**Calculated change in volume per atom, distance to the site's neighbours, substitution energy and density of states near the Fermi level of gold-doped crystals**

For each of 8 gold-doped crystals, the table shows the change in volume per atom, distance to the site's neighbours, substitution energy and density of states near the Fermi level. These are calculated values (PBEsol, VASP).

```
crystal     crystal structure                      defect  change in volume (%)  mean distance to neighbours (Å)  substitution energy (eV)  DOS within 0.4 eV of the Fermi level (states/eV per atom)
NbCo2             cubic Laves  Au-doped, cell of 24 atoms                  2.81                           2.4664                       1.0                                                        1.5
AlCoCu2                  P4mm  Au-doped, cell of 32 atoms                  1.82                           2.6895                       0.1                                                        0.6
TiAg                   P4/nmm  Au-doped, cell of 32 atoms                 -0.03                           2.8815                      -0.6                                                        0.6
Al4CoNi3               P4/mmm  Au-doped, cell of 32 atoms                  2.60                           2.5869                       1.0                                                        0.5
MgAl7                    R-3m  Au-doped, cell of 32 atoms                 -1.82                           2.8980                      -1.4                                                        0.4
AlAg                     R-3m  Au-doped, cell of 32 atoms                  0.08                           2.8425                      -0.5                                                        0.3
Al6CoNiCu2               P3m1  Au-doped, cell of 30 atoms                  1.52                           2.6547                      -0.3                                                        0.2
Ag5Pb2O6                P-31m  Au-doped, cell of 26 atoms                  0.06                           2.2992                       0.8                                                        0.1
```

Ordering the crystals by rising distance to the site's neighbours puts them roughly in order of falling substitution energy. Au-doped Al4CoNi3 and Au-doped Ag5Pb2O6 go against this. Au-doped Al4CoNi3 has the larger distance to the site's neighbours (2.5869 Å against 2.2992 Å), yet its substitution energy is higher (1.0 eV against 0.8 eV). The distance to the site's neighbours is largest for Au-doped MgAl7 (2.8980 Å) and smallest for Au-doped Ag5Pb2O6 (2.2992 Å). The 5 crystals that contain aluminium have a mean distance to the site's neighbours of 2.7343 Å, the rest one of 2.5490 Å. All defects here are neutral, and their energies assume atoms are exchanged with the pure elements.